## Mean nearest-neighbour distance, shear modulus and Debye temperature for a set of crystals that contain arsenic

We calculated mean nearest-neighbour distance, shear modulus and Debye temperature for 12 crystals that contain arsenic. The method was PBEsol, and the program was GPAW.

| crystal | structure | mean nearest-neighbour distance (Å) | shear modulus (GPa) | elastic Debye temperature (K) |
|---|---|---|---|---|
| TiAs | rock salt | 2.563 | 67.9 | 432.72 |
| CaSbAsO6 | P312 | 1.935 | 59.0 | 495.19 |
| ScAs | rock salt | 2.706 | 58.4 | 416.11 |
| Ga5SbAs4 | Imm2 | 2.479 | 38.8 | 309.81 |
| Y4Bi3As | Pm-3m | 3.061 | 38.3 | 241.74 |
| Ga3InAs4 | P-4m2 | 2.490 | 36.0 | 297.11 |
| AlIn2AsN2 | I-4m2 | 2.149 | 29.0 | 290.17 |
| Ga2BiAs | P3m1 | 2.542 | 25.9 | 221.18 |
| TlAs | zinc blende | 2.694 | 20.3 | 173.84 |
| Y4AsPSe3 | P-6m2 | 2.785 | 15.1 | 198.50 |
| RbSn2AsBr2 | P-6m2 | 3.110 | 12.7 | 169.23 |
| K2AuAs | Cmcm | 2.922 | 11.1 | 160.54 |

Sorting by the shear modulus roughly sorts the crystals by the Debye temperature as well, in the same direction. TiAs and CaSbAsO6 go against the tendency. The shear modulus is higher for TiAs, at 67.9 GPa against 59.0 GPa. Its Debye temperature is still lower, at 432.72 K against 495.19 K. Of all entries, TiAs has the highest shear modulus (67.9 GPa). K2AuAs has the lowest (11.1 GPa).